**Formation energy and volume per atom in crystals that contain erbium**

Here we compare formation energy and volume per atom for 9 crystals that contain erbium. The values come from calculations with PBE, run in VASP 6.6.1. Unlike the other values, the mean atomic mass is not computed. It is read off the formula.

| crystal | structure | mean atomic mass (u) | formation energy (eV/atom) | volume per atom (Å³) |
|---|---|---|---|---|
| ErAs | zinc blende | 121.09 | −0.85 | 34.0 |
| Er2Co3Si5 | Ibam | 65.17 | −0.77 | 14.7 |
| Er3Mn4As4 | Pmmm | 92.84 | −0.58 | 17.9 |
| ErCoSb2 | Cmcm | 117.43 | −0.44 | 21.8 |
| Er2Ga8Fe | P4/mmm | 86.20 | −0.43 | 18.0 |
| Ho9Er3Mn2Bi4 | Pm | 162.89 | −0.40 | 28.0 |
| ErMn2As2 | Cmcm | 85.40 | −0.37 | 20.4 |
| ErMn12C6 | R-3m | 47.29 | −0.07 | 9.8 |
| ErCr4Tl8 | I4/mmm | 154.64 | 0.41 | 24.0 |

Crystals with a larger volume per atom mostly have a higher mean atomic mass as well. The trend is not strict. Not every crystal fits. ErMn2As2 has a larger volume per atom than Er3Mn4As4 (20.4 Å³ against 17.9 Å³), but a lower mean atomic mass (85.40 u against 92.84 u). Volume per atom spans from 9.8 Å³ for ErMn12C6 to 34.0 Å³ for ErAs. So ErAs has the largest volume per atom and ErMn12C6 the smallest volume per atom.